Here are the shear modulus, Debye temperature, bulk modulus and effective electron mass I calculated for 12 crystals of space group Pnma, using PBEsol as implemented in the unnamed code.

| crystal | shear modulus (GPa) | elastic Debye temperature (K) | bulk modulus (GPa) | electron mass (mₑ) |
|---|---|---|---|---|
| TlAgSe | 14.28 | 146 | 53.67 | 0.182 |
| CsSnCl3 | 7.79 | 151 | 17.08 | 0.841 |
| Bi2SeS2 | 13.78 | 156 | 37.85 | 0.304 |
| Na2HIO | 5.18 | 162 | 11.99 | 0.387 |
| Cu2HIO | 11.69 | 193 | 31.90 | 0.213 |
| SnSeO4 | 11.02 | 204 | 21.70 | 0.933 |
| LaLuSe3 | 27.64 | 223 | 60.74 | 0.939 |
| Ca3GeS | 22.27 | 314 | 43.56 | 1.045 |
| Ba2SiO4 | 33.66 | 328 | 78.42 | 0.552 |
| ZrO2 | 23.90 | 332 | 117.85 | 1.041 |
| TiO2 | 24.71 | 399 | 72.23 | 2.415 |
| ScTa3O9 | 86.02 | 473 | 147.05 | 1.086 |

The effective electron mass follows the Debye temperature fairly well, in the sense that crystals whose Debye temperature is higher mostly have a larger effective electron mass too. An example that does not follow the pattern is Cu2HIO, whose Debye temperature of 193 K exceeds the 151 K of CsSnCl3, while the effective electron mass of Cu2HIO (0.213 mₑ) is smaller than that of CsSnCl3 (0.841 mₑ). The highest Debye temperature belongs to ScTa3O9 and the lowest Debye temperature belongs to TlAgSe, with values of 473 K and 146 K.